Computed minimum optical phonon frequency, Poisson's ratio and density for crystals that contain silicon

The table covers 17 crystals that contain silicon. Each row gives the minimum optical phonon frequency, Poisson's ratio and density as calculated with PBE in the unnamed code.

```json
[
  {"crystal": "CoSi2 (fluorite)", "min. optical phonon at Γ (cm⁻¹)": 324.1, "Poisson's ratio": 0.34, "density (g/cm³)": 4.97},
  {"crystal": "FeSi (P2_13)", "min. optical phonon at Γ (cm⁻¹)": 207.8, "Poisson's ratio": 0.24, "density (g/cm³)": 6.34},
  {"crystal": "CoW2Si (F-43m)", "min. optical phonon at Γ (cm⁻¹)": 158.4, "Poisson's ratio": 0.39, "density (g/cm³)": 13.55},
  {"crystal": "TaW3Si8 (I4/mmm)", "min. optical phonon at Γ (cm⁻¹)": 138.1, "Poisson's ratio": 0.19, "density (g/cm³)": 9.52},
  {"crystal": "Na2CdSi (F-43m)", "min. optical phonon at Γ (cm⁻¹)": 125.8, "Poisson's ratio": 0.30, "density (g/cm³)": 3.66},
  {"crystal": "YScSi2O7 (C2)", "min. optical phonon at Γ (cm⁻¹)": 121.5, "Poisson's ratio": 0.31, "density (g/cm³)": 3.66},
  {"crystal": "SnSiO4 (I-4)", "min. optical phonon at Γ (cm⁻¹)": 116.0, "Poisson's ratio": 0.23, "density (g/cm³)": 3.16},
  {"crystal": "WSiAs (P4/nmm)", "min. optical phonon at Γ (cm⁻¹)": 111.0, "Poisson's ratio": 0.29, "density (g/cm³)": 10.12},
  {"crystal": "HfTiSi2Ge2 (F222)", "min. optical phonon at Γ (cm⁻¹)": 109.2, "Poisson's ratio": 0.20, "density (g/cm³)": 7.32},
  {"crystal": "Si4GeSnN8 (Pm)", "min. optical phonon at Γ (cm⁻¹)": 97.1, "Poisson's ratio": 0.31, "density (g/cm³)": 4.14},
  {"crystal": "ZrSiTe (P4/nmm)", "min. optical phonon at Γ (cm⁻¹)": 68.5, "Poisson's ratio": 0.15, "density (g/cm³)": 5.97},
  {"crystal": "Hf3Si3N8 (P-6)", "min. optical phonon at Γ (cm⁻¹)": 27.3, "Poisson's ratio": 0.37, "density (g/cm³)": 6.32},
  {"crystal": "TiSiO4 (F-43m)", "min. optical phonon at Γ (cm⁻¹)": 25.4, "Poisson's ratio": 0.39, "density (g/cm³)": 1.85},
  {"crystal": "TiTaSi2 (Pmmm)", "min. optical phonon at Γ (cm⁻¹)": -58.1, "Poisson's ratio": 0.29, "density (g/cm³)": 7.75},
  {"crystal": "HfVSi2 (Pmmm)", "min. optical phonon at Γ (cm⁻¹)": -85.0, "Poisson's ratio": 0.32, "density (g/cm³)": 7.73},
  {"crystal": "Zr3Si3N8 (P-6)", "min. optical phonon at Γ (cm⁻¹)": -100.6, "Poisson's ratio": 0.38, "density (g/cm³)": 4.02},
  {"crystal": "NbVSi2 (Pmmm)", "min. optical phonon at Γ (cm⁻¹)": -129.1, "Poisson's ratio": 0.30, "density (g/cm³)": 5.72}
]
```

FeSi and Hf3Si3N8 have nearly the same density (6.34 g/cm³ and 6.32 g/cm³), but clearly different Poisson's ratios: 0.24 and 0.37. The Poisson's ratio does not follow the density in any clear way across these crystals. Split the table into the 3 crystals that contain nitrogen and the others: the mean Poisson's ratio is 0.35 for the first group and 0.28 for the second.

Read the negative values in the phonon table as imaginary frequencies. An imaginary frequency tells you the structure is not stable in this form. The calculations do not settle whether each of these crystals can be made. Some are paper structures only.